Computed lattice parameter a and formation energy of crystals of space group I4/mmm that contain germanium

This entry collects the lattice parameter a and formation energy of 6 crystals of space group I4/mmm that contain germanium. All values come from r2SCAN+SOC calculations run in the unnamed plane-wave code.

| crystal | a (Å) | formation energy (eV/atom) |
|---|---|---|
| BaAg2Ge2 | 4.6286 | −0.36 |
| Ge2BC2 | 3.5474 | 0.95 |
| WGe2 | 3.3228 | 0.15 |
| MoGe2 | 3.3194 | −0.10 |
| W3Ge4 | 3.2821 | 0.14 |
| VGe2 | 3.2588 | −0.08 |

Plotted against each other, the formation energy and the lattice parameter a of these crystals scatter without a clear trend. Of the crystals in the table, BaAg2Ge2 has the largest lattice parameter a, at 4.6286 Å, and VGe2 has the smallest, at 3.2588 Å.